The table lists the density, maximum zone-centre phonon frequency without LO shift and minimum optical phonon frequency of 9 crystals that contain nickel, calculated with RPBE in SIESTA.

```
crystal                density (g/cm³)  max. phonon at Γ, no LO shift (cm⁻¹)  min. optical phonon at Γ (cm⁻¹)
Ni2AgSn (F-43m)                    9.1                                 195.4                            137.5
NiReSb (half-Heusler)             11.6                                 197.4                            125.4
NiPtRu2 (P4/mmm)                  13.6                                 207.7                             85.4
SrNi2As2 (I4/mmm)                  6.1                                 219.6                            -63.1
HfNiSi (half-Heusler)              8.9                                 298.9                            231.1
NiSi2 (fluorite)                   4.6                                 309.0                            301.4
Al4NiPt (I422)                     6.5                                 348.7                            125.4
Al2Ni (Immm)                       4.6                                 445.1                            206.5
NiF2 (rutile)                      4.4                                 468.6                             31.4
```

Of all crystals in the table, NiPtRu2 has the highest density, at 13.6 g/cm³. NiF2 has the lowest, at 4.4 g/cm³. For most crystals in the table, a higher density corresponds to a lower maximum zone-centre phonon frequency without LO shift. NiPtRu2 has a higher density than Ni2AgSn (13.6 g/cm³ against 9.1 g/cm³), but its maximum zone-centre phonon frequency without LO shift is higher (207.7 cm⁻¹ against 195.4 cm⁻¹). Negative entries in the phonon table represent imaginary frequencies, which show that the structure is not stable in the form given.